**Density, mean nearest-neighbour distance and minimum direct gap of crystals that contain magnesium**

For this exercise we computed the density, mean nearest-neighbour distance and minimum direct gap of 13 crystals that contain magnesium with PBEsol, using VASP, and collected the results in the following table. Only the mean atomic mass stands apart here, as it is obtained from the formula and not from the calculations.

\begin{tabular}{lrrrrr}
\hline
crystal & structure & mean atomic mass (u) & density (g/cm³) & mean nearest-neighbour distance (Å) & minimum direct gap (eV) \\
\hline
MgCdTeSe & P3m1 & 85.82 & 4.670 & 2.641 & 0.77 \\
Mg3ZnSe4 & C2/m & 56.77 & 4.765 & 2.681 & 1.08 \\
MgZn2S3 & P-3m1 & 41.87 & 4.252 & 2.525 & 1.10 \\
Mg3Te2S & P-3m1 & 60.03 & 4.364 & 2.808 & 1.15 \\
Mg4TeSeS2 & Cmmm & 45.99 & 3.768 & 2.692 & 1.17 \\
MgTiO3 & Imma & 24.03 & 3.954 & 1.960 & 1.90 \\
MgZrN2 & R-3m & 35.89 & 5.268 & 2.229 & 2.01 \\
Mg4Te3Se & P-4m2 & 69.87 & 3.692 & 2.714 & 2.10 \\
MgZn2O3 & I4/mmm & 33.84 & 5.836 & 2.119 & 2.65 \\
Mg3SiGe2N6 & C2/m & 27.53 & 5.012 & 2.016 & 2.82 \\
Mg5SeS4 & I-4m2 & 32.87 & 2.352 & 2.461 & 2.93 \\
MgTiAl2O6 & R-3 & 22.21 & 3.717 & 1.874 & 3.39 \\
Rb2MgC2O6 & R-3m & 28.66 & 3.652 & 1.647 & 4.15 \\
\hline
\end{tabular}

Crystals with a higher mean atomic mass tend to have a larger mean nearest-neighbour distance as well. Contrary to this tendency, MgCdTeSe has a higher mean atomic mass than Mg3Te2S (85.82 u against 60.03 u), while its mean nearest-neighbour distance is smaller (2.641 Å against 2.808 Å). The mean nearest-neighbour distance is largest for Mg3Te2S, at 2.808 Å, and smallest for Rb2MgC2O6, at 1.647 Å.